Calculated mean nearest-neighbour distance and density for crystals of space group R3m

The table lists the mean nearest-neighbour distance and density of 10 crystals of space group R3m, calculated with PET-OMAD-S in UPET. The mean atomic mass required no calculation. It was determined from the formula of each crystal.

```
crystal     mean nearest-neighbour distance (Å)  mean atomic mass (u)  density (g/cm³)
AlInCdO4                                   2.00                  45.5            6.163
In4TeSeC2                                  2.34                  86.2            6.196
ZrSi6Ge3C4                                 2.06                  37.5            4.379
SiSn2C                                     2.15                  69.4            5.527
GaAuBrN                                    2.34                  90.2            8.699
GeSn4Te4Se                                 3.01                 113.7            6.513
MgCd4Se5                                   2.61                  86.9            5.200
Si9C5                                      1.91                  22.3            3.024
AgAsSeS                                    2.64                  73.5            6.302
AlInBiAs                                   2.58                 106.4            5.899
```

The largest mean nearest-neighbour distance was found for GeSn4Te4Se, at 3.01 Å. The smallest mean nearest-neighbour distance belonged to Si9C5, at 1.91 Å. Crystals with a higher mean atomic mass mostly had a larger mean nearest-neighbour distance as well. GaAuBrN and AgAsSeS did not follow this tendency. GaAuBrN had the higher mean atomic mass of the two (90.2 u against 73.5 u), but its mean nearest-neighbour distance of 2.34 Å was smaller than the 2.64 Å of AgAsSeS.